Computed values for point defects in crystals that contain nitrogen: maximum atomic spin moment and gap between filled and empty levels

What follows is a table of 9 point defects in crystals that contain nitrogen. The maximum atomic spin moment and gap between filled and empty levels given for each were calculated in the unnamed code with HSEsol. The crystal structures had been relaxed beforehand with another method, r2SCAN.

```
crystal    crystal structure                            defect  max. spin moment of an atom (μB)  gap between filled and empty levels (eV)
Si5GeN8                  I-4                            20% In                               0.1                                      0.00
Al5In3N8                  Pm        Ti-doped, cell of 32 atoms                               0.7                                      0.40
Th2BrN2Cl             P2_1/m        Se-doped, cell of 24 atoms                               0.5                                      0.41
Y2ScInN4                  Cm                            25% Ba                               0.4                                      0.49
YScInN3                 I4mm         C-doped, cell of 30 atoms                               0.6                                      0.66
ScInN2                Pmn2_1      Sc vacancy, cell of 31 atoms                               0.7                                      0.74
SiGeSnN4              P2_1/m                           16.7% B                               0.5                                      1.03
YGaIn2N4                  Cm      Ga vacancy, cell of 31 atoms                               0.6                                      1.04
Li2PNO2               Cmc2_1  N interstitial, cell of 49 atoms                               0.2                                      2.65
```

If one sorts the table by gap between filled and empty levels, the maximum atomic spin moment shows no clear pattern along the list. If we separate the 5 crystals that contain indium from the rest, the mean maximum atomic spin moment is 0.6 μB in the first group and 0.3 μB in the second.